The table below lists the densities of states near the Fermi level of 8 crystals of space group Amm2, calculated with WC in Quantum ESPRESSO. Prior to the calculations, each structure was relaxed with PBEsol. The column for mean atomic mass follows from each formula and is not an output of the calculations.

| crystal | DOS within 0.2 eV of the Fermi level (states/eV per atom) | mean atomic mass (u) |
|---|---|---|
| CsB3C5 | 0.184 | 25 |
| BaB3C5 | 0.068 | 26 |
| MgScGe2 | 0.455 | 54 |
| La2CoPdSi4 | 0.361 | 69 |
| Ni2Pd3PtSi3 | 0.212 | 80 |
| La2AuPdSi4 | 0.467 | 87 |
| Ba2SiGe | 0.342 | 94 |
| Hf2NiCu | 0.970 | 120 |

At the top of the density of states near the Fermi level range sits Hf2NiCu with 0.970 states/eV per atom. At the bottom is BaB3C5 with 0.068 states/eV per atom. By and large, density of states near the Fermi level increases along with mean atomic mass across these crystals. One exception: Ni2Pd3PtSi3 has the higher mean atomic mass (80 u against 54 u for MgScGe2), yet its density of states near the Fermi level (0.212 states/eV per atom) is lower than that of MgScGe2 (0.455 states/eV per atom).